# Calculated density, shortest interatomic distance and volume per atom for crystals of space group Pnma

The table below lists the density, shortest interatomic distance and volume per atom of 6 crystals of space group Pnma, calculated with PBEsol in the unnamed plane-wave code. Note on the columns: the mean atomic mass is obtained from the formula, not from the calculations.

```
crystal  density (g/cm³)  shortest distance (Å)  volume per atom (Å³)  mean atomic mass (u)
CoBi3              11.30                  2.608                  25.2                 171.5
InPd2              11.22                  2.704                  16.2                 109.2
Rh2Ge              11.26                  2.471                  13.7                  92.8
YCu                 6.11                  2.606                  20.7                  76.2
RhSi                8.06                  2.409                  13.5                  65.5
TiSi                4.35                  2.391                  14.5                  38.0
```

In general, the higher the density, the higher the mean atomic mass, although the trend is not strict. Compare Rh2Ge and InPd2: the density is 11.26 g/cm³ for Rh2Ge and 11.22 g/cm³ for InPd2, so Rh2Ge has the higher density. Its mean atomic mass, however, is lower: 92.8 u against 109.2 u.

Recall that density = (mean atomic mass) / (volume per atom). For masses in u and volumes in Å³, the factor 1.6605 converts the result to g/cm³. CoBi3 and Rh2Ge have nearly the same density, 11.30 g/cm³ and 11.26 g/cm³, but clearly different mean atomic masses: 171.5 u and 92.8 u. The density is highest for CoBi3 and lowest for TiSi, at 11.30 g/cm³ and 4.35 g/cm³ respectively.